### Computed bulk modulus, elastic constant C44, shear modulus and elastic constant C11 for crystals that contain hafnium

The table below lists the bulk modulus, elastic constant C44, shear modulus and elastic constant C11 of 18 crystals that contain hafnium, calculated at the MACE-MPA-0 level with MACE.

\begin{tabular}{lrrrrr}
\hline
crystal & structure & bulk modulus (GPa) & C44 (GPa) & shear modulus (GPa) & C11 (GPa) \\
\hline
HfTi2Pb3O9 & P4mm & 69.44 & 6.05 & 22.03 & 181.07 \\
ZrHfSi2S8 & I-4m2 & 72.20 & 37.21 & 28.46 & 104.17 \\
ZrHfN2O & I4mm & 127.85 & 17.15 & 30.47 & 147.74 \\
HfNbPb2O6 & P4mm & 110.24 & 27.49 & 38.96 & 182.60 \\
Hf2ZnPd & P4/mmm & 117.07 & 63.22 & 42.25 & 147.87 \\
Zr3Hf2Se10 & R-3m & 84.11 & 21.60 & 43.21 & 239.44 \\
Mg2ZrHfO6 & P4/mmm & 177.75 & 30.22 & 56.41 & 250.98 \\
MgHfAl2O6 & P-3m1 & 170.62 & 102.92 & 62.04 & 254.64 \\
Ba3HfSnO7 & I4mm & 117.66 & 53.16 & 63.92 & 215.36 \\
Hf5As4C & R-3m & 145.67 & 101.14 & 73.57 & 248.82 \\
HfPbO3 & P4/mbm & 165.24 & 79.74 & 85.37 & 252.60 \\
ZrHfCrN3 & I4mm & 240.85 & 72.15 & 101.18 & 386.60 \\
ZrHfTi2N4 & P4mm & 260.23 & 105.26 & 131.54 & 444.54 \\
HfNb3C2N2 & P-6m2 & 299.74 & 129.40 & 137.02 & 510.84 \\
Zr4HfCN4 & R3m & 259.99 & 165.83 & 148.44 & 452.03 \\
ZrHfN2 & P-6m2 & 248.58 & 126.80 & 150.20 & 462.78 \\
HfNb5N6 & P-6m2 & 343.01 & 181.45 & 180.83 & 581.74 \\
Hf4C3N & Pm-3m & 304.37 & 207.95 & 216.16 & 609.80 \\
\hline
\end{tabular}

Of all entries, HfNb5N6 shows the highest bulk modulus, 343.01 GPa, and HfTi2Pb3O9 the lowest, 69.44 GPa. A higher elastic constant C11 is mostly found in crystals whose bulk modulus is also higher.

Not all pairs follow the trend. For ZrHfN2O, the bulk modulus is higher than for Zr3Hf2Se10 (127.85 GPa against 84.11 GPa), while the elastic constant C11 of ZrHfN2O (147.74 GPa) is lower than that of Zr3Hf2Se10 (239.44 GPa). An additional exception appears for ZrHfTi2N4 and ZrHfN2, where the higher bulk modulus belongs to ZrHfTi2N4 (260.23 GPa, as opposed to 248.58 GPa) even though the elastic constant C11 of ZrHfTi2N4 is lower (444.54 GPa compared with 462.78 GPa). The 8 crystals that contain nitrogen have a mean bulk modulus of 260.58 GPa, while the remaining ones average 123.00 GPa.

It should be kept in mind that calculations of this kind leave open whether every one of these crystals can be made, as some exist only on paper.